The table below lists density, longitudinal speed of sound, minimum optical phonon frequency and maximum zone-centre phonon frequency without LO shift for 12 crystals of space group C2/m, all calculated with PET-OMAD-S in UPET.

```
crystal     density (g/cm³)  longitudinal speed of sound (km/s)  min. optical phonon at Γ (cm⁻¹)  max. phonon at Γ, no LO shift (cm⁻¹)
Cd8TeSe7               7.14                                3.76                               25                                 158.4
Sc2Ga2InN5             6.37                                7.30                               97                                 649.7
YAlInN3                6.32                                6.97                             −245                                 709.7
TaAs2                 10.34                                4.89                              122                                 264.8
TiMo5N6                8.70                                8.31                              149                                 629.8
AlCo2CuO4              5.78                                7.15                              101                                 619.0
TaV4                   9.16                                4.63                               83                                 234.0
W2Mo5                 13.02                                5.57                              145                                 242.8
NbReSi4                7.99                                6.95                              145                                 401.6
Zr5CN4                 7.27                                7.59                              147                                 595.9
Nb8CN7                 8.44                                7.86                              182                                 726.5
NbW2Si4Ge2             9.33                                6.33                              148                                 374.3
```

Nb8CN7 shows the highest maximum zone-centre phonon frequency without LO shift in the table (726.5 cm⁻¹), while Cd8TeSe7 shows the lowest (158.4 cm⁻¹). The maximum zone-centre phonon frequency without LO shift and the longitudinal speed of sound mostly rise together in this table.

YAlInN3 runs against this tendency: its maximum zone-centre phonon frequency without LO shift of 709.7 cm⁻¹ is higher than that of Zr5CN4 (595.9 cm⁻¹), yet its longitudinal speed of sound, 6.97 km/s, is lower than the 7.59 km/s of Zr5CN4. Among the 5 crystals that contain nitrogen, the maximum zone-centre phonon frequency without LO shift averages 662.3 cm⁻¹. The remaining crystals average 327.8 cm⁻¹. In the phonon table, a negative frequency denotes an imaginary mode. Such a mode shows that the structure is not stable in this form.